**Crystals of four elements: net spin moment per atom, density of states near the Fermi level and degree of spin polarisation near the Fermi level**

The table lists net spin moment per atom, density of states near the Fermi level and degree of spin polarisation near the Fermi level for 7 crystals of four elements. All values were calculated with WC in GPAW 26.7.0. Geometry: relaxed with PBEsol before the calculations shown here.

```
crystal,structure,net moment per atom (μB),DOS within 0.2 eV of the Fermi level (states/eV per atom),degree of spin polarisation (%)
Al4CoNiPt2,I4mm,0.066,0.4,10.4
Co4PdPt2Ir,P2/m,1.054,1.1,49.4
LaRuBi2O6,R3,0.098,0.5,93.8
Al4CoNiPd2,I4mm,0.057,0.5,8.2
Fe6CoNi2Pt,P4mm,1.881,0.9,38.9
MnGa2Pt4Re,R-3m,0.617,0.8,6.1
Fe5Co3NiPt,P4mm,1.941,0.9,58.7
```

Compare net spin moment per atom and density of states near the Fermi level. In most cases, the crystal with the larger net spin moment per atom also has the higher density of states near the Fermi level. Fe5Co3NiPt and Co4PdPt2Ir are one exception. The net spin moment per atom of Fe5Co3NiPt is larger (1.941 μB against 1.054 μB). But its density of states near the Fermi level is lower (0.9 states/eV per atom against 1.1 states/eV per atom). Co4PdPt2Ir has the highest density of states near the Fermi level, at 1.1 states/eV per atom. Al4CoNiPt2 has the lowest, at 0.4 states/eV per atom.